For each of 13 crystals that contain oxygen, the shear modulus, density and transverse speed of sound were calculated with CHGNet 0.3.0 using the chgnet package and are given in the table below. Some of these crystals exist only on paper, and calculations of this kind do not show which ones can be made.

```
crystal                shear modulus (GPa)  density (g/cm³)  transverse speed of sound (km/s)
MgCoO2 (P3m1)                        28.70              3.9                             2.713
TiVO4 (Pmmm)                         55.22              4.3                             3.590
CaCoCO2 (P4/mmm)                     49.65              4.5                             3.328
Sr2ScVO6 (I4/m)                      68.26              4.8                             3.758
ZnCoO2 (Cm)                          24.29              5.2                             2.151
Ba2Fe2Se2OF2 (I4/mmm)                17.11              5.5                             1.764
Ba2ZrO4 (I4/mmm)                     44.22              5.8                             2.760
FeSbO3 (R3c)                         23.21              5.8                             1.999
TaNbV2O8 (P-1)                       52.44              6.0                             2.950
W3MoO12 (Im-3m)                      92.78              6.1                             3.913
La2NiSnO6 (P2_1/c)                   42.64              6.9                             2.489
BaSrHf2O6 (P4/mmm)                   79.58              7.7                             3.207
TaSO (Cmmm)                          35.54              8.2                             2.079
```

- Most crystals with a higher transverse speed of sound also show a higher shear modulus.
- TiVO4 departs from the tendency relative to BaSrHf2O6: a higher transverse speed of sound (3.590 km/s against 3.207 km/s) with a lower shear modulus (55.22 GPa against 79.58 GPa).
- The transverse speed of sound ranges from 1.764 km/s for Ba2Fe2Se2OF2 to 3.913 km/s for W3MoO12.
- The 3 crystals that contain vanadium have a mean transverse speed of sound of 3.433 km/s. The others average 2.640 km/s.